For each of 17 films with (100) faces, the table gives the work function and density of states near the Fermi level as calculated with LDA in SIESTA. The structures used had previously been relaxed with PBEsol.

| crystal | crystal structure | film | work function (eV) | DOS within 0.2 eV of the Fermi level (states/eV per atom) |
|---|---|---|---|---|
| IrO2(100) | rutile | 4.5 Å | 6.3 | 0.94 |
| TiSi(100) | Pnma | 12.9 Å | 2.9 | 0.53 |
| TaSiAs(100) | P4/nmm | 7.0 Å | 4.6 | 0.63 |
| BaPd2As2(100) | I4/mmm | 4.5 Å | 3.4 | 0.54 |
| Cu3Sn(100) | Pmmn | 4.3 Å | 4.7 | 0.52 |
| ZrCuSiP(100) | P4/nmm | 5.3 Å | 4.7 | 0.69 |
| RhRu(100) | C2 | 5.7 Å | 4.8 | 1.33 |
| CaPd2As2(100) | I4/mmm | 4.3 Å | 4.2 | 0.40 |
| CaAg(100) | Cmcm | 6.1 Å | 2.7 | 0.47 |
| TiNbO4(100) | Cmmm | 13.2 Å | 5.1 | 0.49 |
| AuRhPb4(100) | I422 | 13.9 Å | 3.9 | 0.51 |
| CoP(100) | Pnma | 10.0 Å | 5.1 | 0.59 |
| SrSnP(100) | P4/nmm | 4.3 Å | 3.3 | 0.34 |
| Zr4ZnPt(100) | C2/m | 16.3 Å | 3.5 | 1.12 |
| Ti2SiC(100) | Imm2 | 5.9 Å | 4.1 | 0.96 |
| Zr2N(100) | rutile | 8.1 Å | 2.8 | 1.04 |
| CoNiSi4(100) | Pmmn | 5.6 Å | 5.0 | 0.50 |

The values of work function span the interval between CaAg(100), with 2.7 eV, and IrO2(100), with 6.3 eV. Within this set of crystals, the work function cannot be read off from the density of states near the Fermi level. A nearly identical density of states near the Fermi level need not mean a similar work function, as TiSi(100) (0.53 states/eV per atom, 2.9 eV) and Cu3Sn(100) (0.52 states/eV per atom, 4.7 eV) show.